## Table of isotopically pure lattice thermal conductivity at 300 K and band gap for crystals that contain indium

The table lists the isotopically pure lattice thermal conductivity at 300 K and band gap of 6 crystals that contain indium, calculated with PBEsol in the unnamed plane-wave code. Measured band gaps are usually larger than those calculated with PBEsol.

```
crystal,structure,"lattice thermal conductivity at 300 K, single isotopes (W/(m K))",band gap (eV)
Al2Ga2InN5,Imm2,77.7,1.5
Al3InSb4,Pmm2,15.4,0.9
AlGaInAs3,P3m1,17.4,0.2
Ga2In5Sb7,R3m,8.2,0.0
GaIn2SbAs2,I-4m2,7.9,0.0
Ga4In2Sb3As3,P3m1,13.4,0.0
```

The 3 crystals that contain aluminium have a mean band gap of 0.9 eV, the others one of 0.0 eV. Crystals with a higher isotopically pure lattice thermal conductivity at 300 K tend to have a larger band gap as well, though not without exceptions. One departure from this is found for AlGaInAs3 compared with Al3InSb4. The isotopically pure lattice thermal conductivity at 300 K is higher for AlGaInAs3 (17.4 W/(m K) against 15.4 W/(m K)), but the band gap is smaller (0.2 eV against 0.9 eV).